**Calculated band gap and lattice parameter a for crystals with the zinc-blende structure**

The following 7 crystals with the zinc-blende structure were calculated with rev-vdW-DF2 in CP2K, and the table reports their band gap and lattice parameter a. The mean atomic mass is not a calculated result but follows directly from the chemical formula.

<table>
<tr><th>crystal</th><th>band gap (eV)</th><th>mean atomic mass (u)</th><th>a (Å)</th></tr>
<tr><td>HgTe</td><td>0.0</td><td>164.09</td><td>6.669</td></tr>
<tr><td>CdTe</td><td>0.5</td><td>120.00</td><td>6.616</td></tr>
<tr><td>PbS</td><td>0.7</td><td>119.63</td><td>6.683</td></tr>
<tr><td>ZnTe</td><td>0.9</td><td>96.49</td><td>6.182</td></tr>
<tr><td>AlSb</td><td>1.2</td><td>74.37</td><td>6.229</td></tr>
<tr><td>AgCl</td><td>1.1</td><td>71.66</td><td>6.000</td></tr>
<tr><td>BN</td><td>4.6</td><td>12.41</td><td>3.624</td></tr>
</table>

The mean atomic masses and band gaps broadly run against each other: where the mean atomic mass is higher, the band gap is mostly smaller. A case that does not fit is the comparison of AlSb (mean atomic mass 74.37 u, band gap 1.2 eV) with AgCl (mean atomic mass 71.66 u, band gap 1.1 eV), where the higher mean atomic mass is accompanied by a larger band gap. Among the crystals listed, BN has the largest band gap, at 4.6 eV, while HgTe has the smallest, at 0.0 eV. Averaged over the 3 crystals that contain tellurium, the band gap is 0.5 eV. The remaining crystals average 1.9 eV. Replacing one element by the next one down its group lowers the band gap at each step: ZnTe 0.9 eV, CdTe 0.5 eV, HgTe 0.0 eV.